### Calculated density and product of resistivity and mean free path for crystals of space group P4/mmm

The table lists density and product of resistivity and mean free path for 8 crystals of space group P4/mmm, calculated with r2SCAN in VASP. The mean atomic mass is not a result of the calculations, but follows directly from the chemical formula.

| crystal | mean atomic mass (u) | density (g/cm³) | resistivity × mean free path (×10⁻¹⁶ Ω m²) |
|---|---|---|---|
| TiTaAl2 | 70.70 | 7.189 | 10.36 |
| In2Rh | 110.85 | 8.681 | 11.33 |
| AlCu | 45.26 | 5.807 | 9.12 |
| In2Co | 96.19 | 8.309 | 10.90 |
| TiTaRu2 | 107.74 | 11.859 | 10.74 |
| Zr2Hf2O | 111.09 | 10.020 | 11.21 |
| TiAl3 | 32.20 | 3.318 | 9.63 |
| CuMo | 79.75 | 9.725 | 6.13 |

The largest product of resistivity and mean free path in the table belongs to In2Rh (11.33 ×10⁻¹⁶ Ω m²), the smallest to CuMo (6.13 ×10⁻¹⁶ Ω m²). There is a general tendency for a higher mean atomic mass to go with a larger product of resistivity and mean free path. The tendency does not hold for CuMo and TiAl3. Although the mean atomic mass of CuMo is higher (79.75 u compared with 32.20 u), its product of resistivity and mean free path of 6.13 ×10⁻¹⁶ Ω m² is smaller than the 9.63 ×10⁻¹⁶ Ω m² of TiAl3.